Calculated defect formation energy, outward shift of the neighbours and maximum shift of a host atom for 9 point defects in crystals that contain carbon (PBEsol, VASP 6.6.1).

| crystal | crystal structure | defect | defect formation energy (eV) | mean outward shift of neighbours (Å) | max. shift of a host atom (Å) |
|---|---|---|---|---|---|
| RuC2 | Pmmn | Ru vacancy, cell of 23 atoms | 0.585 | 0.33 | 0.360 |
| WSi4C5 | R3m | Si vacancy (site 2 of 4), cell of 39 atoms | 6.791 | 0.21 | 0.242 |
| C | diamond | C vacancy, cell of 31 atoms | 6.613 | 0.11 | 0.112 |
| ZrHf3C2N2 | Pmm2 | Hf vacancy (site 3 of 3), cell of 31 atoms | 5.297 | 0.11 | 0.125 |
| NbC | I4/mmm | C vacancy, −0.8% biaxial strain in the (001) plane, cell of 31 atoms | -1.054 | 0.09 | 0.105 |
| Hf2Ti2C3N | R3m | C vacancy (site 3 of 3), cell of 31 atoms | 1.466 | 0.07 | 0.082 |
| Zr2Hf2CN3 | Imm2 | N vacancy (site 1 of 3), cell of 31 atoms | 3.879 | 0.06 | 0.085 |
| ZrTaC2 | P4/mmm | Ta-on-Zr antisite, cell of 32 atoms | 0.461 | -0.04 | 0.046 |
| Ba2Li2CS | P-6m2 | S vacancy, cell of 23 atoms | 4.585 | -0.12 | 0.117 |

Of all entries, the Ru vacancy in RuC2 shows the largest outward shift of the neighbours (0.33 Å) and the S vacancy in Ba2Li2CS the smallest (-0.12 Å). There is a general tendency here for a larger maximum shift of a host atom to go with a larger outward shift of the neighbours. Against the trend, the S vacancy in Ba2Li2CS has an outward shift of the neighbours of -0.12 Å, smaller than the 0.07 Å of the C vacancy in Hf2Ti2C3N, even though its maximum shift of a host atom of 0.117 Å is larger than the 0.082 Å of the C vacancy in Hf2Ti2C3N.

The defect energies are for neutral defects, with atoms exchanged with the pure elements.